I calculated the volumes per atom for 8 crystals of space group P3m1 with optB88-vdW, using CP2K 2026.2, and put the results in the table below. Mean atomic mass is just worked out from the formula, so it isn't a computed result like the other columns.

```json
[
  {"crystal": "TiNbSeS3", "mean atomic mass (u)": 52.7, "volume per atom (Å³)": 20.49},
  {"crystal": "SrIBr", "mean atomic mass (u)": 98.1, "volume per atom (Å³)": 40.98},
  {"crystal": "Ge2SbAsTe5", "mean atomic mass (u)": 108.9, "volume per atom (Å³)": 30.35},
  {"crystal": "NbSnSe3S", "mean atomic mass (u)": 80.1, "volume per atom (Å³)": 23.77},
  {"crystal": "ZrPtS4", "mean atomic mass (u)": 69.1, "volume per atom (Å³)": 21.45},
  {"crystal": "In2SbP", "mean atomic mass (u)": 95.6, "volume per atom (Å³)": 31.69},
  {"crystal": "Sb2TeSe", "mean atomic mass (u)": 112.5, "volume per atom (Å³)": 31.89},
  {"crystal": "PtSnSeS3", "mean atomic mass (u)": 81.5, "volume per atom (Å³)": 22.37}
]
```

Broadly, the crystals with a higher mean atomic mass are the ones with a larger volume per atom, though there are exceptions. A case that breaks the pattern is Ge2SbAsTe5. Its mean atomic mass is higher than that of SrIBr (108.9 u vs. 98.1 u), and still its volume per atom is smaller, 30.35 Å³ against 40.98 Å³ for SrIBr.